Sheets that contain tellurium and their computed minimum direct gap and ionisation energy

Here we have 10 sheets that contain tellurium. Their minimum direct gap and ionisation energy were computed with HSE06@PBE, using GPAW. The structures used here had already been relaxed with r2SCAN+D3(BJ).

| crystal | form | minimum direct gap (eV) | ionisation energy (eV) |
|---|---|---|---|
| Ga2In4TeSe5 | single layer | 1.8 | 5.93 |
| GaTeCl | single layer | 3.4 | 7.03 |
| Sn4TeSe4S3 | 2 layers | 1.3 | 6.33 |
| Bi2TeSe2 | parallel, Se over Te | 1.3 | 5.89 |
| MoTeSe | 4 layers | 1.7 | 5.05 |
| TeSeO6 | 2 layers | 4.5 | 10.46 |
| GaTe | 3 layers | 1.7 | 5.03 |
| AsPTe3 | 2 layers | 0.9 | 4.68 |
| As2Te3 | 2 layers | 1.0 | 4.91 |
| Bi2Te3 | 2 layers | 1.0 | 5.26 |

The largest minimum direct gap in the table belongs to TeSeO6 (4.5 eV), the smallest to AsPTe3 (0.9 eV). The minimum direct gap and the ionisation energy move in the same direction for most of these crystals, with a larger minimum direct gap generally meaning a higher ionisation energy. Look at MoTeSe and Sn4TeSe4S3 to see that the rule is not strict: MoTeSe has a larger minimum direct gap (1.7 eV against 1.3 eV), but a lower ionisation energy (5.05 eV against 6.33 eV).